# Crystals that contain gallium compared by formation energy, density of states near the Fermi level and volume per atom

For 14 crystals that contain gallium, the table gives the formation energy, density of states near the Fermi level and volume per atom that PBE calculations in CP2K 2026.2 yield.

```
crystal       structure  formation energy (eV/atom)  DOS within 0.2 eV of the Fermi level (states/eV per atom)  volume per atom (Å³)
Al2GaPt2           P3m1                     -0.8628                                                      0.180                  16.5
YGa2Pd             Cmmm                     -0.7500                                                      0.518                  20.0
Ga3Pt2            P-3m1                     -0.5861                                                      0.230                  17.1
La2Ga2SbAsP2       Pmm2                     -0.4655                                                      0.233                  31.3
Al2Ga3As3N2         R3m                     -0.2221                                                      0.088                  18.5
Ga2Cd3Pt3          Pmm2                     -0.2218                                                      0.342                  18.8
Ga2In2Sb3As         R3m                     -0.1401                                                      0.081                  32.0
HfGa6W             C2/m                     -0.1288                                                      0.360                  16.4
LiGa2Ge         Heusler                     -0.0525                                                      0.595                  18.5
GaAs          rock salt                     -0.0352                                                      0.579                  19.7
NaGaBiI          P6_3mc                     -0.0180                                                      0.848                  45.7
Ga2BSb2As          Imm2                      0.1042                                                      0.082                  23.9
AlGa3Sb3N          P3m1                      0.1292                                                      0.207                  25.7
Ga2BC2           I4/mmm                      0.6822                                                      0.150                  11.3
```

The formation energy ranges from -0.8628 eV/atom for Al2GaPt2 to 0.6822 eV/atom for Ga2BC2. We find no clear pattern between the formation energy and the volume per atom in these crystals.